### Computed work function and density of states near the Fermi level of films that contain zinc

Covered here: 12 films that contain zinc, each with its work function and density of states near the Fermi level as calculated by PBEsol in Quantum ESPRESSO.

| crystal | crystal structure | film | work function (eV) | DOS within 0.2 eV of the Fermi level (states/eV per atom) |
|---|---|---|---|---|
| Ti2Zn(001) | – | 11 Å, Ti at the surface | 4.116 | 1.36 |
| Zr2Hf2ZnAg(110) | – | 9 Å, Ag at the surface | 4.135 | 1.07 |
| Zr2Hf2ZnCd(110) | – | 9 Å, Cd at the surface | 4.278 | 0.93 |
| MnZn(110) | CsCl type | 10.4 Å | 4.754 | 0.78 |
| La2ZnAu3(110) | – | 8 Å, Zn at the surface | 3.272 | 0.75 |
| Hf3ZnGe2(101) | – | 8 Å, Zn at the surface | 4.252 | 0.49 |
| ZnNiTe2(10-10) | P-3m1 | 7.3 Å | 4.729 | 0.48 |
| Rb2BaZn6Sn6(100) | – | 7 Å, Rb at the surface | 3.752 | 0.46 |
| YZnPt(110) | I4mm | 9.9 Å | 3.603 | 0.45 |
| ZnSnSb2(001) | – | 14 Å, Sb at the surface | 4.588 | 0.36 |
| CaZn2Ge2(100) | P4/nmm | 8.5 Å | 3.947 | 0.31 |
| ZnAg2Au3(11-20) | – | 9 Å, Zn at the surface | 4.650 | 0.29 |

MnZn(110) has the largest work function in the table, at 4.754 eV, and La2ZnAu3(110) the smallest, at 3.272 eV. Comparing work function with density of states near the Fermi level across the entries reveals no clear pattern. Similar work function need not mean similar density of states near the Fermi level: Zr2Hf2ZnCd(110) (4.278 eV, 0.93 states/eV per atom) and Hf3ZnGe2(101) (4.252 eV, 0.49 states/eV per atom) show this.